## Computed band gap and electron affinity for films with (11-20) faces

Collected here are the band gap and electron affinity of 7 films with (11-20) faces. None of the values is taken from experiment, since each was obtained in an r2SCAN+D4 calculation with the unnamed plane-wave code. All calculations start from crystal structures that had been relaxed beforehand with PBE.

```
crystal          crystal structure   film  band gap (eV)  electron affinity (eV)
CdHgTeS(11-20)                P3m1  8.9 Å           1.34                    4.45
GaInAs2(11-20)                P3m1  6.3 Å           1.11                    4.35
InCuO2(11-20)             P6_3/mmc  8.4 Å           0.40                    4.23
MgHgTeSe(11-20)                R3m  6.7 Å           1.70                    3.90
Al2PN(11-20)                  P3m1  8.7 Å           1.52                    3.75
Ga5As2P3(11-20)                R3m  4.0 Å           2.07                    3.63
Mg3ZnO4(11-20)                R-3m  7.6 Å           1.80                    3.03
```

Of all the crystals listed, Ga5As2P3(11-20) shows the largest band gap (2.07 eV) and InCuO2(11-20) the smallest (0.40 eV). On the whole, the band gap is smaller where the electron affinity is larger, even if not every pair of crystals follows this pattern. One pair that departs from this trend is CdHgTeS(11-20) and InCuO2(11-20). Although the electron affinity of CdHgTeS(11-20) is larger (4.45 eV compared with 4.23 eV), its band gap of 1.34 eV is larger than the 0.40 eV found for InCuO2(11-20).